## Calculated mean nearest-neighbour distance, density and formation energy of crystals of space group R3m that contain arsenic

The table holds calculated mean nearest-neighbour distance, density and formation energy of 7 crystals of space group R3m that contain arsenic. Method: MACE-MPA-0. Program: MACE. The mean atomic mass comes from the formula, not from the calculations.

```
crystal,mean atomic mass (u),mean nearest-neighbour distance (Å),density (g/cm³),formation energy (eV/atom)
Ga5AsP4,55,2.3917,4.25,-0.41
Ga2AsN,57,2.1229,5.47,-0.14
Al6GaSbAs6,57,2.4846,3.94,-0.41
Al3Ga2Sb2As3,69,2.5186,4.42,-0.29
Al2GaIn2As5,73,2.5251,4.69,-0.33
Al3Ga2Sb4As,78,2.6214,4.56,-0.20
Al2In3SbAs4,82,2.5947,4.84,-0.24
```

Sorted by formation energy, the crystals show a mostly rising density. A crystal with a higher formation energy usually has a higher density. Al3Ga2Sb2As3 does not follow this. Its formation energy is higher than that of Al2GaIn2As5, -0.29 eV/atom against -0.33 eV/atom. Yet its density is lower: 4.42 g/cm³ against 4.69 g/cm³. Ga2AsN has the highest density in the table, 5.47 g/cm³. The lowest density belongs to Al6GaSbAs6, with 3.94 g/cm³.